### Maximum zone-centre phonon frequency without LO shift, minimum optical phonon frequency and mean nearest-neighbour distance across a set of crystals of four elements

Here are 6 crystals of four elements with their maximum zone-centre phonon frequency without LO shift, minimum optical phonon frequency and mean nearest-neighbour distance. Every value comes from a PBE calculation in GPAW.

| crystal | structure | max. phonon at Γ, no LO shift (cm⁻¹) | min. optical phonon at Γ (cm⁻¹) | mean nearest-neighbour distance (Å) |
|---|---|---|---|---|
| Cs2InAgI6 | Fm-3m | 115 | -32.9 | 3.24 |
| SrCaTeS | R3m | 210 | 99.5 | 3.04 |
| Ga3InSb2As2 | P3m1 | 239 | 31.1 | 2.60 |
| HfNbCN | P4/mmm | 587 | 168.4 | 2.25 |
| AlInBAs3 | P3m1 | 591 | 46.3 | 2.33 |
| TiGe2SnO6 | P4/mmm | 817 | -256.9 | 2.12 |

Crystals with a larger mean nearest-neighbour distance tend to have a lower maximum zone-centre phonon frequency without LO shift, though not in every case. Compare AlInBAs3 and HfNbCN. The mean nearest-neighbour distance of AlInBAs3 is larger (2.33 Å against 2.25 Å), but its maximum zone-centre phonon frequency without LO shift is higher (591 cm⁻¹ against 587 cm⁻¹). The largest mean nearest-neighbour distance belongs to Cs2InAgI6, at 3.24 Å, and the smallest mean nearest-neighbour distance to TiGe2SnO6, at 2.12 Å. We write imaginary phonon frequencies as negative numbers in this table. So a negative entry says the structure is not stable in the form shown.